**Summary of band gap, ionisation energy and electron affinity for sheets that contain hydrogen**

For 12 sheets that contain hydrogen, the band gap, ionisation energy and electron affinity were calculated in GPAW 26.7.0 with HSE06@PBE, and the table collects the results. The structures had been relaxed beforehand with PBE+D3(BJ).

| crystal | form | band gap (eV) | ionisation energy (eV) | electron affinity (eV) |
|---|---|---|---|---|
| CaHBr | single layer | 5.56 | 7.4 | 1.892 |
| CaCdH4O4 | 3 layers | 4.33 | 5.9 | 1.553 |
| ZrP2H2O6 | 2 layers | 6.40 | 7.9 | 1.500 |
| H3OF | single layer | 9.20 | 10.6 | 1.424 |
| MgZnH4O4 | single layer | 4.36 | 5.5 | 1.153 |
| SrH4O3 | single layer | 6.07 | 7.2 | 1.124 |
| HC | single layer | 4.36 | 5.4 | 1.044 |
| MgH2O2 | single layer | 4.96 | 6.0 | 0.994 |
| AlHO2 | 2 layers | 6.05 | 7.0 | 0.991 |
| CaH2O2 | single layer | 5.34 | 6.3 | 0.990 |
| Mg4H2O5 | single layer | 4.16 | 5.0 | 0.826 |
| LiPH2O2 | single layer | 6.81 | 7.5 | 0.680 |

On the whole, the ionisation energy rose with the band gap, though not in every case. A counterexample was HC compared with CaCdH4O4. Its band gap of 4.36 eV exceeded the 4.33 eV of CaCdH4O4, but its ionisation energy of 5.4 eV was lower than the 5.9 eV of CaCdH4O4. Of all entries, the band gap was largest for H3OF (9.20 eV) and smallest for Mg4H2O5 (4.16 eV).